## Table of density, effective hole mass and formation energy for crystals that contain gallium

Calculated values of density, effective hole mass and formation energy for 8 crystals that contain gallium follow. Method: PBE+D3(BJ). Program: VASP.

| crystal | density (g/cm³) | hole mass (mₑ) | formation energy (eV/atom) |
|---|---|---|---|
| GaIn3Se4 (Pm) | 5.4 | 0.109 | -0.4849 |
| Ga8TeSe6S (Cm) | 5.0 | 0.211 | -0.5328 |
| Al2Ga5InSe8 (P3m1) | 4.8 | 0.278 | -0.5649 |
| Ga3Se2S (Cm) | 4.7 | 0.270 | -0.6083 |
| Al3GaIn4Se5S3 (Pm) | 4.4 | 0.313 | -0.6097 |
| Ga8SeS7 (P3m1) | 4.1 | 0.387 | -0.6974 |
| AlGaS3 (R3c) | 3.7 | 0.619 | -0.9115 |
| Ga2B4P3N3 (Amm2) | 3.1 | 0.640 | -0.0642 |

The highest density belongs to GaIn3Se4 (5.4 g/cm³), the lowest density to Ga2B4P3N3 (3.1 g/cm³). Crystals with a higher density mostly have a smaller effective hole mass. Al2Ga5InSe8 and Ga3Se2S run against the tendency. Al2Ga5InSe8 has the higher density, 4.8 g/cm³ against 4.7 g/cm³, yet the larger effective hole mass, 0.278 mₑ against 0.270 mₑ. Crystals that contain indium (3 in the table) average 4.9 g/cm³ in density, the remaining ones 4.1 g/cm³.